Computed maximum instantaneous d-shell moment and maximum lasting d-shell moment of crystals that contain oxygen

For 14 crystals that contain oxygen, PBEsol+DMFT calculations in w2dynamics yield the maximum instantaneous d-shell moment and maximum lasting d-shell moment shown in the table. We relax all structures with r2SCAN before these calculations. The calculations assume a paramagnet at 600 K. Unlike the other columns, the mean atomic mass follows from the formula rather than from the calculations.

| crystal | structure | mean atomic mass (u) | max. instantaneous moment of a d shell (μB) | max. lasting moment of a d shell (μB) |
|---|---|---|---|---|
| Ir3RuO8 | Immm | 67.1 | 1.4 | 0.296 |
| BaPdO3 | P6_3/mmc | 58.3 | 1.1 | 0.000 |
| VWO4 | Pmn2_1 | 49.8 | 2.2 | 1.862 |
| HfNb3O8 | R-3m | 48.8 | 1.5 | 0.799 |
| LaFeO3 | R-3c | 48.6 | 4.7 | 4.638 |
| MoO2 | rutile | 42.6 | 2.1 | 1.637 |
| CdTiO3 | R3c | 41.7 | 1.2 | 0.055 |
| NbO2 | I4_1/a | 41.6 | 1.4 | 0.030 |
| BaTiAl2O6 | P4/mmm | 33.5 | 1.2 | 0.000 |
| TiGeN2O | Cc | 32.9 | 1.3 | 0.016 |
| TiZnO3 | R-3 | 32.2 | 1.2 | 0.037 |
| TiFeO3 | R3c | 30.3 | 3.8 | 3.808 |
| ZnCuSi2O6 | R3 | 28.1 | 1.0 | 0.930 |
| TiO2 | Fd-3m | 26.6 | 1.2 | 0.025 |

A larger maximum instantaneous d-shell moment usually goes with a larger maximum lasting d-shell moment in this set. Compare TiGeN2O and ZnCuSi2O6. The maximum instantaneous d-shell moment of TiGeN2O is larger, 1.3 μB against 1.0 μB, yet its maximum lasting d-shell moment of 0.016 μB is smaller than the 0.930 μB of ZnCuSi2O6. LaFeO3 has the largest maximum instantaneous d-shell moment in the table, at 4.7 μB, and ZnCuSi2O6 the smallest, at 1.0 μB.